This table reports calculated formation energy, density and mean nearest-neighbour distance for 7 crystals of four elements. The calculations used PBEsol in GPAW 26.7.0. The column for mean atomic mass is derived from the formula and does not depend on the calculations. Calculations of this kind do not establish whether all of these crystals can be made, and some of them exist only on paper.

```
crystal     structure  formation energy (eV/atom)  density (g/cm³)  mean nearest-neighbour distance (Å)  mean atomic mass (u)
HfCoNiSi2        C2/m                       -0.80              8.9                               2.3551                  70.5
MgTiBi2O6         R-3                       -2.11              7.9                               2.0607                  58.6
HfW2GeO10        Pmm2                       -2.19              7.4                               1.8490                  55.6
Ti2SnPbO6        I4mm                       -2.35              6.6                               1.9678                  51.8
Zr2ZnAl2Ni       C2/m                       -0.44              6.1                               2.5556                  60.1
ZrTiSn2O6        Pmm2                       -2.41              5.8                               1.9936                  47.3
TiSn3Se4S4        R3m                       -0.56              4.9                               2.5384                  70.7
```

Among the entries, the highest formation energy belongs to Zr2ZnAl2Ni, at -0.44 eV/atom, and the lowest to ZrTiSn2O6, at -2.41 eV/atom. Crystals with a higher mean atomic mass tend to have a higher formation energy. HfCoNiSi2 and Zr2ZnAl2Ni depart from this tendency. HfCoNiSi2 has the higher mean atomic mass (70.5 u against 60.1 u), yet its formation energy (-0.80 eV/atom) is lower than that of Zr2ZnAl2Ni (-0.44 eV/atom). The mean formation energy is -2.27 eV/atom among the 4 crystals that contain oxygen and -0.60 eV/atom among the remainder.